### Outward shift of the neighbours and maximum shift of a host atom of point defects in crystals that contain platinum

The table below lists the outward shift of the neighbours and maximum shift of a host atom of 9 point defects in crystals that contain platinum, calculated with PBE in CP2K 2026.2.

```
crystal	crystal structure	defect	mean outward shift of neighbours (Å)	max. shift of a host atom (Å)
NiPtSi	half-Heusler	Ni-on-Si antisite, cell of 24 atoms	0.035	0.04
NaPt2	cubic Laves	Na vacancy, cell of 23 atoms	-0.027	0.07
PtSn2	fluorite	Pt vacancy, cell of 23 atoms	-0.080	0.08
YPtBi	half-Heusler	Bi vacancy, cell of 23 atoms	0.097	0.10
PtSnSeS3	Ima2	S-on-Pt antisite, cell of 24 atoms	0.080	0.12
PtS	P4_2/mmc	S vacancy, −0.75% biaxial strain in the (001) plane, cell of 31 atoms	-0.124	0.13
BaPtSb	P-6m2	Sb vacancy, cell of 23 atoms	0.179	0.18
PdPtBiSb	P3m1	Pt-on-Bi antisite, cell of 36 atoms	-0.137	0.20
NaPt3B	P6/mmm	Na vacancy (20-fold site), cell of 29 atoms	-0.030	0.35
```

The maximum shift of a host atom ranges from 0.04 Å for the Ni-on-Si antisite in NiPtSi to 0.35 Å for the Na vacancy in NaPt3B. In this table there is no clear relation between the maximum shift of a host atom and the outward shift of the neighbours.